Calculated electron affinity and band gap of films that contain phosphorus

This table holds calculated electron affinity and band gap for 11 films that contain phosphorus. The method was r2SCAN+D4, run in the unnamed plane-wave code.

```
crystal,crystal structure,film,electron affinity (eV),band gap (eV)
Ga2PN(11-20),P3m1,3.5 Å,3.09,2.6
AlP(10-10),wurtzite,13.4 Å,3.82,2.1
GaAlP2(11-20),P3m1,11.7 Å,3.95,1.9
Cd2PCl(11-20),R3m,6.5 Å,3.85,1.7
AlGaIn2P4(010),Cm,10.1 Å,4.21,1.4
AlGaAsP(010),Cm,11.8 Å,4.20,1.4
In3P2N(11-20),P3m1,7.9 Å,4.43,1.0
Ba2Sr2P2O(100),I4/mmm,4.8 Å,1.35,0.9
Ga5AsP3N(100),Imm2,7.5 Å,4.35,0.8
BP(110),zinc blende,8.0 Å,5.09,0.8
In5Sb2P3(11-20),R3m,6.5 Å,4.42,0.7
```

Ga2PN(11-20) has the largest band gap in the table, at 2.6 eV. In5Sb2P3(11-20) has the smallest, at 0.7 eV. The electron affinity tends to fall as the band gap rises. It is mostly smaller where the band gap is larger. GaAlP2(11-20) and Ba2Sr2P2O(100) break the tendency. With 1.9 eV, the band gap of GaAlP2(11-20) is larger than the 0.9 eV of Ba2Sr2P2O(100). Its electron affinity, 3.95 eV, is larger than the 1.35 eV of Ba2Sr2P2O(100). In3P2N(11-20) and Ga5AsP3N(100) form another exception. In3P2N(11-20) has the larger band gap, 1.0 eV against 0.8 eV. Its electron affinity is nonetheless larger, 4.43 eV against 4.35 eV.